Calculated values of the outward shift of the neighbours, maximum shift of a host atom and gap between filled and empty levels for 19 tellurium vacancies in crystals that contain selenium are collected in the table. The calculations used PBE in VASP.

| crystal | crystal structure | defect | mean outward shift of neighbours (Å) | max. shift of a host atom (Å) | gap between filled and empty levels (eV) |
|---|---|---|---|---|---|
| AgBiTeSe | R3m | Te vacancy, cell of 27 atoms | -0.6 | 1.46 | 0.50 |
| GaSb3Te4Se2 | – | Te vacancy (site 2 of 4), sheet, cell of 19 atoms | -0.1 | 1.20 | 0.38 |
| Zn4Te2SeS | P3m1 | Te vacancy (site 1 of 2), cell of 31 atoms | -0.1 | 1.12 | 0.66 |
| TeSe2 | P4_32_12 | Te vacancy, cell of 23 atoms | -0.1 | 0.88 | 0.58 |
| Cd5Te3Se2 | Cm | Te vacancy (site 2 of 3), cell of 29 atoms | -0.1 | 0.86 | 0.91 |
| CdHgTeSe | R3m | Te vacancy, cell of 27 atoms | -0.4 | 0.83 | 0.71 |
| Sb6Te8Se | Cm | Te vacancy (site 2 of 8), cell of 29 atoms | -0.1 | 0.75 | 0.18 |
| Cd4TeSe3 | P3m1 | Te vacancy, cell of 31 atoms | -0.3 | 0.71 | 0.61 |
| MgZnTeSe | P3m1 | Te vacancy, cell of 35 atoms | -0.3 | 0.69 | 0.45 |
| Sb2As2Te5Se | Cm | Te vacancy (site 3 of 5), cell of 29 atoms | 0.0 | 0.60 | 0.22 |
| SrMgTeSe | R3m | Te vacancy, cell of 27 atoms | -0.3 | 0.60 | 1.59 |
| Sb2Te2Se | Pm | Te vacancy (site 1 of 4), cell of 29 atoms | -0.1 | 0.54 | 0.28 |
| HfTeSe | – | Te vacancy, sheet, cell of 35 atoms | 0.4 | 0.45 | 0.00 |
| TeSe5 | P1 | Te vacancy, cell of 29 atoms | -0.3 | 0.38 | 0.08 |
| Bi2Sb2Te2SeS3 | – | Te vacancy (next to 2 Bi and 4 Sb), sheet, cell of 19 atoms | -0.1 | 0.32 | 0.00 |
| Sb4Te5Se | – | Te vacancy (site 2 of 3), sheet, cell of 19 atoms | -0.1 | 0.23 | 0.26 |
| BiSb3Te3Se3 | P1 | Te vacancy (next to 1 Bi and 2 Sb), cell of 29 atoms | -0.1 | 0.23 | 0.21 |
| Bi2Sb2Te3Se3 | – | Te vacancy (next to 3 Bi), sheet, cell of 19 atoms | -0.1 | 0.16 | 0.16 |
| Mg5Te3Se2 | C2/m | Te vacancy (site 2 of 2), cell of 39 atoms | 0.0 | 0.14 | 0.00 |

Averaged over the 3 crystals that contain cadmium, the gap between filled and empty levels is 0.74 eV, compared with 0.35 eV for the rest. On the whole, the maximum shift of a host atom is larger where the gap between filled and empty levels is larger. Compare the Te vacancy in SrMgTeSe with the Te vacancy in GaSb3Te4Se2. The gap between filled and empty levels of the Te vacancy in SrMgTeSe is larger (1.59 eV against 0.38 eV), while its maximum shift of a host atom is smaller (0.60 Å against 1.20 Å).